Below are the lattice parameter a, band gap and density of 11 crystals of space group P-3m1. We calculated them with BEEF-vdW, using VASP 6.6.1.

```
crystal      a (Å)  band gap (eV)  density (g/cm³)
HfW2C3       3.145            0.0            14.56
HfMo2C3      3.137            0.0            10.18
HfNb2C3      3.210            0.0             9.49
HfV2C3       3.078            0.0             8.62
La2O3        3.951            3.8             6.42
Y2O3         3.678            4.2             5.39
Y2CuAgO4     3.550            1.9             5.20
ZnCdC2N4     3.469            2.2             4.26
SrMg2As2     4.456            1.5             3.69
Mg2Al2Te2S3  3.986            2.4             3.31
Mg2Sc2Te2S3  4.057            1.8             3.31
```

4 crystals in the table contain hafnium. Their mean density is 10.71 g/cm³. The rest average 4.51 g/cm³. Crystals with a larger lattice parameter a tend to have a lower density. The rule is not strict. La2O3 and ZnCdC2N4 break the pattern. With 3.951 Å against 3.469 Å, La2O3 has the larger lattice parameter a. Its density of 6.42 g/cm³ is higher than the 4.26 g/cm³ of ZnCdC2N4.